The following table gives the band gap, mean nearest-neighbour distance and electronic permittivity of 9 crystals that contain sulfur, as calculated with r2SCAN in the unnamed code. The calculations gave no indication of whether every crystal considered could be synthesized. Some were known only as hypothetical structures.

| crystal | structure | band gap (eV) | mean nearest-neighbour distance (Å) | electronic relative permittivity |
|---|---|---|---|---|
| CaSO4 | F-43m | 5.7 | 1.5942 | 1.776 |
| CuAg2SeC3S2N3 | Cm | 2.3 | 1.5334 | 3.744 |
| Na3Y3Se2S4 | P-1 | 2.6 | 2.7995 | 4.945 |
| NaYSeS | Cm | 2.5 | 2.8178 | 5.050 |
| Be2SeS | P-4m2 | 3.0 | 2.1531 | 5.268 |
| YAuS2 | R-3m | 2.1 | 2.3992 | 5.592 |
| YAuSO | R3m | 1.8 | 2.1657 | 5.682 |
| In2Se2S | P1 | 1.7 | 2.5265 | 6.204 |
| Zn2TeS | P-4m2 | 1.4 | 2.4453 | 6.724 |

Of the crystals in the table, Zn2TeS had the highest electronic permittivity, at 6.724, and CaSO4 the lowest, at 1.776. Crystals with a higher electronic permittivity generally had a smaller band gap. A comparison of Be2SeS and CuAg2SeC3S2N3 gave a contrary result: Be2SeS had a higher electronic permittivity (5.268, against 3.744 for CuAg2SeC3S2N3), but its band gap was larger (3.0 eV, against 2.3 eV).